For 8 crystals that contain zinc, the band gaps were calculated with LDA using GPAW, and the results are collected in the table below. Note on method: the structures were relaxed with PBE ahead of, and independently of, the calculations reported here. The column for mean atomic mass follows from each formula alone and is independent of the calculations.

| crystal | structure | band gap (eV) | mean atomic mass (u) |
|---|---|---|---|
| ZnSnF6 | Pm | 1.29 | 37.3 |
| ZnHg3Se2S2 | I4/mmm | 0.00 | 111.2 |
| Mg3Zn5O8 | Amm2 | 1.61 | 33.0 |
| Zn4As2S | P4/mmm | 0.00 | 63.3 |
| ZnGeN2 | R3m | 0.00 | 41.5 |
| Zn2Cd3Te2Se2S | Cm | 0.15 | 91.3 |
| ZnCO3 | R-3c | 3.42 | 25.1 |
| Zn5Hg3Te8 | P3m1 | 0.00 | 121.8 |

Averaged over the 3 crystals that contain sulfur, the band gap is 0.05 eV. For the remaining crystals the average is 1.26 eV. On balance, a higher mean atomic mass goes with a smaller band gap in this set. An exception is Zn2Cd3Te2Se2S compared with ZnGeN2: although the mean atomic mass of Zn2Cd3Te2Se2S is higher (91.3 u against 41.5 u), its band gap is larger (0.15 eV against 0.00 eV).